For 8 crystals that contain antimony, the density and shear modulus given below were calculated with CHGNet 0.3.0 using the chgnet package.

```
crystal,structure,density (g/cm³),shear modulus (GPa)
AlSb,wurtzite,4.12,7.98
Fe3SbO7,R3m,4.52,23.23
Li2NbSbO6,R-3,4.91,70.33
FeSbO4,I4_1md,5.80,57.79
FeSbO3,R3c,5.81,23.21
NbIn2SbO8,P2,6.28,43.87
MnCuSb,half-Heusler,7.14,11.05
MnNiSb,half-Heusler,7.53,24.98
```

No clear link between density and shear modulus can be seen in these values.